For this exercise we calculated the band gap, formation energy and effective hole mass of 14 crystals that contain tin with r2SCAN+D3(BJ), using the unnamed plane-wave code, and collected the results in the table.

```
crystal,band gap (eV),formation energy (eV/atom),hole mass (mₑ)
Zn2GeSnAs4 (I-4),0.570,-0.23,0.092
TiSnSe2S2 (P3m1),0.349,-0.95,0.202
ZrHfSn4Se4S8 (Cm),0.912,-0.94,0.355
ZnSnSe2 (R3m),0.818,-0.50,0.379
Sn2SeS3 (C2/m),1.182,-0.55,0.470
SnSeS (C2/m),1.129,-0.51,0.494
ZnSn3O4 (Pmm2),0.626,-1.33,0.543
PtSnSe2S2 (Pm),0.948,-0.51,0.547
PtSn3S8 (P-3m1),1.617,-0.59,0.636
CdSnO2 (P2_1/m),0.717,-1.26,0.880
Pt3SnS8 (P-3m1),1.040,-0.55,0.933
Sn3SeS5 (R3),1.570,-0.57,1.047
Pt2Sn3S10 (C2/m),1.560,-0.58,1.408
SiGeSn2O8 (P-1),2.505,-2.10,1.448
```

In most cases, the crystal with the larger band gap also has the larger effective hole mass. Compare Sn2SeS3 with CdSnO2. Although Sn2SeS3 has the larger band gap of the two (1.182 eV against 0.717 eV), its effective hole mass of 0.470 mₑ is smaller than the 0.880 mₑ of CdSnO2. Another case that goes against the trend involves ZrHfSn4Se4S8 and ZnSn3O4. Although the band gap of ZrHfSn4Se4S8 (0.912 eV) is larger than that of ZnSn3O4 (0.626 eV), the effective hole mass of ZrHfSn4Se4S8 (0.355 mₑ) is smaller than that of ZnSn3O4 (0.543 mₑ).